### Mean nearest-neighbour distance, density and formation energy of crystals that contain mercury

For this table we took 7 crystals that contain mercury and ran PBEsol calculations in VASP to get their mean nearest-neighbour distance, density and formation energy. The mean atomic mass was simply worked out from each formula and was not part of the calculated results.

```
crystal      structure  mean nearest-neighbour distance (Å)  mean atomic mass (u)  density (g/cm³)  formation energy (eV/atom)
InHg3           I4/mmm                               3.0804                   179            12.40                     -0.0254
HgSnTeSe            Pm                               2.8819                   131             8.07                     -0.2311
Hg3PbTe4         P-43m                               2.8748                   165             7.29                     -0.0932
CdHgTeSe         I-4m2                               2.7006                   130             6.86                     -0.3061
Zn3Cd2HgTe6       P3m1                               2.6990                   116             6.17                     -0.3212
Hg6Te3Se2S        P3m1                               2.6716                   148             7.89                     -0.1448
MgHg5Se3S3        P3m1                               2.5616                   113             7.05                     -0.3681
```

Looking down the density column, InHg3 came out on top with 12.40 g/cm³, while Zn3Cd2HgTe6 was at the other end with 6.17 g/cm³. We saw density follow formation energy in the main, so that a higher formation energy usually went with a higher density. One exception was Hg3PbTe4 against HgSnTeSe. Hg3PbTe4 had the higher formation energy (-0.0932 eV/atom against -0.2311 eV/atom), yet its density was lower, 7.29 g/cm³ against 8.07 g/cm³.